This table contains the density of states at the Fermi level and net spin moment per atom of 13 crystals that contain iron. All values were obtained from calculations with PBE in VASP 6.6.1.

```
crystal             DOS at the Fermi level (states/eV per atom)  net moment per atom (μB)
FeO (P4_2/mmc)                                             0.86                      1.05
MnFeNiPt (Pmmm)                                            1.16                      1.79
MnFe4Pd2Pt (Pmmm)                                          0.83                      2.00
CsRbFe4As4 (Cmmm)                                          0.88                      0.32
Fe5Co2Pd3 (P4/mmm)                                         0.85                      1.88
RbKFe4As4 (Cmmm)                                           0.89                      0.32
Fe5Co2Pt3 (P4/mmm)                                         0.80                      1.88
FeCu2Sn (Amm2)                                             0.59                      0.58
FeB (Cmcm)                                                 0.78                      0.69
Fe3Cu3Sn2 (P-6m2)                                          0.40                      0.87
Mn2Fe3 (C2/m)                                              1.44                      1.66
Fe4C (Pm-3m)                                               1.21                      1.61
VFe2Sn (Ama2)                                              0.79                      0.96
```

The density of states at the Fermi level ranges from 0.40 states/eV per atom for Fe3Cu3Sn2 to 1.44 states/eV per atom for Mn2Fe3. Within this table, the density of states at the Fermi level and the net spin moment per atom show no clear relation to each other. Although the density of states at the Fermi level of Fe5Co2Pt3 (0.80 states/eV per atom) is close to that of VFe2Sn (0.79 states/eV per atom), the two differ markedly in net spin moment per atom, with 1.88 μB and 0.96 μB. A mean density of states at the Fermi level of 0.59 states/eV per atom is found for the 3 crystals that contain tin, compared with 0.97 states/eV per atom for the rest of the table.